Each row gives the calculated maximum atomic spin moment, formation energy and volume per atom for one of 8 crystals that contain arsenic. The calculations used PBEsol, run in the unnamed code.

| crystal | structure | max. spin moment of an atom (μB) | formation energy (eV/atom) | volume per atom (Å³) |
|---|---|---|---|---|
| CrMoAs4 | P2/m | 2.03 | -0.0639 | 17.50 |
| V3Ga3As8 | P-6 | 0.26 | 0.1267 | 23.18 |
| EuCd2As2 | P-3m1 | 6.77 | -0.6364 | 23.95 |
| Co3As | Pm-3n | 1.39 | 0.0699 | 11.26 |
| Cr3FeAs4 | P2/m | 2.25 | -0.1445 | 14.86 |
| Zn3CrAs2Cl2 | Cmm2 | 3.31 | -0.2794 | 19.62 |
| V3As2Se3 | P-62m | 0.92 | -0.2863 | 17.03 |
| SmCoAsF | P4/nmm | 5.42 | -1.9167 | 15.72 |

The volume per atom ranges from 11.26 Å³ for Co3As to 23.95 Å³ for EuCd2As2. Within this set, the volume per atom does not follow the maximum atomic spin moment in any recognizable way.